Table of distance to the site's neighbours and change in volume per atom for point defects in crystals that contain arsenic

This table holds distance to the site's neighbours and change in volume per atom for 14 point defects in crystals that contain arsenic, each obtained from GFN1-xTB calculations run in tblite.

```
crystal,crystal structure,defect,mean distance to neighbours (Å),change in volume (%)
Ga3As2P,P3m1,"C-doped, +0.5% biaxial strain in the (0001) plane, cell of 24 atoms",2.1714,-2.045
In4SbAs3,P-43m,"Se-doped, cell of 32 atoms",2.6783,-0.693
In4AsP3,R3m,"Sn-doped, cell of 32 atoms",2.5360,-0.430
In3AsP2,I-4m2,"S-doped, cell of 30 atoms",2.6053,0.295
Ga2AsP,R3m,"Ge-doped, cell of 28 atoms",2.5675,0.692
Al5GaAs2P4,Cm,"Sb-doped, cell of 36 atoms",2.5966,0.885
GaAs,zinc blende,"Cd-doped, cell of 32 atoms",2.6816,1.095
Ga3AlAs4,P-43m,"Sn-doped, cell of 32 atoms",2.7066,1.353
Al5GaAs6,Pmm2,"Sb-doped, cell of 24 atoms",2.6062,1.369
InAs,zinc blende,6.25% Pb,2.6978,1.586
B6AsP5,Cm,20% Si,2.0078,2.554
B4AsN3,Pmm2,"Zn-doped, cell of 32 atoms",1.9107,3.159
AlGa2As3,Cmc2_1,"Te-doped, cell of 24 atoms",2.6614,3.243
B2AsN,Pm,16.7% Si,2.5088,29.285
```

Change in volume per atom and distance to the site's neighbours look unrelated across these entries.